## The band gaps of crystals that contain bismuth

This table collects calculated values of band gaps for 8 crystals that contain bismuth. The calculations used LDA as implemented in GPAW. The crystal structures had been relaxed beforehand with a different method, PBE. The formula alone fixes the mean atomic mass listed in the table.

| crystal | structure | mean atomic mass (u) | band gap (eV) |
|---|---|---|---|
| Sr2Pb2Bi3Cl3 | Cm | 132.29 | 0.00 |
| Ba8Bi2AsP | Amm2 | 135.21 | 0.00 |
| CuAg5Bi2 | Pmm2 | 127.61 | 0.00 |
| TaBiC2 | P3m1 | 103.49 | 0.00 |
| LiBiO3 | R-3c | 52.78 | 0.55 |
| Ba2NbBiO6 | Amm2 | 67.25 | 0.84 |
| Na2Bi2SeO3 | Imm2 | 73.86 | 1.50 |
| LaAl2BiO6 | R32 | 49.78 | 2.57 |

Averaged over the 4 crystals that contain oxygen, the band gap is 1.36 eV. For the remaining crystals the mean is 0.00 eV. On the whole, the crystals with the larger band gap are those with the lower mean atomic mass. Na2Bi2SeO3 and LiBiO3 form an exception. The band gap of Na2Bi2SeO3 (1.50 eV) is larger than that of LiBiO3 (0.55 eV). Even so, the mean atomic mass of Na2Bi2SeO3 (73.86 u) is higher than that of LiBiO3 (52.78 u).